Below are the effective electron mass and band gap of 8 crystals that contain sulfur, as calculated using PBEsol+D3 in GPAW. Structural relaxation was carried out separately, with r2SCAN, prior to these calculations.

```
crystal     structure  electron mass (mₑ)  band gap (eV)
Cd6TeSe4S          Cm                 0.1           0.32
ZnCdSeS          P3m1                 0.1           0.67
AlAgSeS    I2_12_12_1                 0.2           1.43
Na2HgS2        I4/mmm                 0.3           1.51
Be2InCuS4       I-42m                 0.2           1.52
Be2GaCuS4       I-42m                 0.4           2.26
Zn3BeS4          P3m1                 0.2           2.49
Al2CdS4           I-4                 0.3           2.68
```

- At the top of the range for band gap is Al2CdS4, with 2.68 eV. At the bottom is Cd6TeSe4S, with 0.32 eV.
- On the whole, crystals with a larger band gap also have a larger effective electron mass.
- Compare Zn3BeS4 with Na2HgS2: band gap 2.49 eV against 1.51 eV, effective electron mass 0.2 mₑ against 0.3 mₑ. Here the larger band gap comes with a smaller effective electron mass, contrary to the tendency.
- The 3 crystals that contain selenium have a mean band gap of 0.81 eV, against 2.09 eV for the remainder.